All values in the following table come from LDA calculations in CP2K 2026.2 and give the gap between filled and empty levels and maximum atomic spin moment of 11 point defects in crystals that contain sulfur. These calculations start from structures that had already been relaxed with r2SCAN+D3(BJ).

```
crystal     crystal structure                                                      defect  gap between filled and empty levels (eV)  max. spin moment of an atom (μB)
SiS2                     Ibam                                   V-doped, cell of 36 atoms                                     0.577                             1.111
BiSI                     Pnma                                  Se-doped, cell of 24 atoms                                     0.124                             0.730
Sn4SeS7                  P3m1                                   P-doped, cell of 36 atoms                                     0.168                             0.556
Sb2S3                    Pnma                                  Si-doped, cell of 40 atoms                                     0.311                             0.532
Ga2SeS                  P-6m2  S-on-Ga antisite (next to 1 Ga and 3 Se), cell of 32 atoms                                     0.156                             0.504
Al4Se3S                    Cm                          Al-on-S antisite, cell of 32 atoms                                     0.039                             0.269
GeS2                     Ibam                                  Bi-doped, cell of 36 atoms                                     0.030                             0.221
GaS                      R-3m                                  Ge-doped, cell of 28 atoms                                     0.000                             0.182
ZrSeS                    P3m1                                 S vacancy, cell of 26 atoms                                     0.000                             0.000
Mo4Te3Se4S               P3m1                                 S vacancy, cell of 47 atoms                                     0.000                             0.000
TiSnSeS3                 P3m1           Ti-on-Sn antisite (next to 6 S), cell of 36 atoms                                     0.000                             0.000
```

As a rule of thumb for this table, a larger gap between filled and empty levels goes along with a larger maximum atomic spin moment, though not in every case. One exception to this is Si-doped Sb2S3, which has a larger gap between filled and empty levels than Se-doped BiSI (0.311 eV against 0.124 eV), yet its maximum atomic spin moment of 0.532 μB is smaller than the 0.730 μB of Se-doped BiSI.